# Point defects in crystals that contain silicon: maximum gap near the Fermi level and maximum atomic spin moment

Below you will find 18 point defects in crystals that contain silicon. Their maximum gap near the Fermi level and maximum atomic spin moment were computed with HSE06 in VASP.

| crystal | crystal structure | defect | max. gap near the Fermi level (eV) | max. spin moment of an atom (μB) |
|---|---|---|---|---|
| Sc2Si2O7 | C2/m | Mn-doped, cell of 33 atoms | 3.1 | 3.79 |
| Si | Cmcm | Mo-doped, cell of 36 atoms | 0.8 | 1.74 |
| Ni2SiO4 | spinel | Pt-doped, cell of 28 atoms | 2.3 | 1.74 |
| Cu2SiS3 | Cc | 25% V | 0.9 | 1.32 |
| Si3Bi2O9 | P6_3/m | Ti-doped, cell of 28 atoms | 3.4 | 0.87 |
| Lu2Si2O7 | P4_12_12 | Si vacancy, cell of 43 atoms | 3.1 | 0.69 |
| ZnSiO3 | R3m | 16.7% N | 1.6 | 0.58 |
| SiN2 | Pa-3 | Rh-doped, cell of 48 atoms | 3.9 | 0.58 |
| Si5GeN8 | I-4 | Si vacancy (site 1 of 2), cell of 27 atoms | 2.7 | 0.56 |
| In2Si2O7 | C2/m | Ga-doped, cell of 44 atoms | 2.6 | 0.42 |
| SiC2N4 | Pn-3m | Ga-doped, cell of 56 atoms | 3.7 | 0.33 |
| Si3N4 | P31c | Ag-doped, cell of 56 atoms | 3.7 | 0.32 |
| ZnAg2SiS4 | Pc | In-doped, cell of 32 atoms | 1.5 | 0.29 |
| Si5SnN8 | Pm | N vacancy (site 4 of 8), cell of 27 atoms | 1.6 | 0.21 |
| SiO2 | rutile | 6.25% H | 4.8 | 0.21 |
| MgSiN2 | Pna2_1 | Se-doped, cell of 32 atoms | 3.1 | 0.15 |
| Si3Sn3N8 | C2 | N vacancy (site 1 of 4), cell of 27 atoms | 1.3 | 0.15 |
| BaSi2 | Pnma | Na-doped, cell of 24 atoms | 0.4 | 0.12 |

The largest maximum gap near the Fermi level in the table belongs to SiO2 with 6.25% H (4.8 eV). The smallest maximum gap near the Fermi level belongs to Na-doped BaSi2 (0.4 eV). Sorting by maximum gap near the Fermi level does not bring any clear order into maximum atomic spin moment for this set.